Values of minimum direct gaps in crystals that contain indium

For 14 crystals that contain indium, the minimum direct gaps were calculated with BLYP in Quantum ESPRESSO and are given below. The crystal structures had been relaxed beforehand with PBE. The mean atomic mass is not a result of the calculations. It follows from the formula.

| crystal | structure | minimum direct gap (eV) | mean atomic mass (u) |
|---|---|---|---|
| ScAlGaInO6 | R3 | 3.3 | 35.2 |
| ScZn3InO6 | R3m | 1.4 | 41.1 |
| AlInP2 | R3m | 1.4 | 50.9 |
| Al2InN3 | P3m1 | 1.2 | 35.1 |
| AlInO3 | R3c | 2.4 | 38.0 |
| ScInBi2O6 | R3 | 3.3 | 67.4 |
| ScAl2InO6 | R3 | 3.5 | 31.0 |
| ScGa2InO6 | R3 | 2.8 | 39.5 |
| Sc3In3B2N8 | P3m1 | 0.5 | 38.3 |
| InAlN2 | Pmc2_1 | 1.4 | 42.5 |
| Y2ScInN4 | I4/mmm | 0.5 | 49.2 |
| Y2ScInO6 | R3 | 3.9 | 43.4 |
| Zn3GaInO6 | R3m | 1.1 | 43.3 |
| YInN2 | I4_1/amd | 1.3 | 57.9 |

In this set, knowing the mean atomic mass gives no useful indication of the minimum direct gap. Averaged over the 8 crystals that contain oxygen, the minimum direct gap is 2.7 eV, against 1.1 eV for the rest. For AlInO3 and Sc3In3B2N8 the mean atomic mass nearly matches (38.0 u, 38.3 u), while the minimum direct gap clearly does not (2.4 eV, 0.5 eV).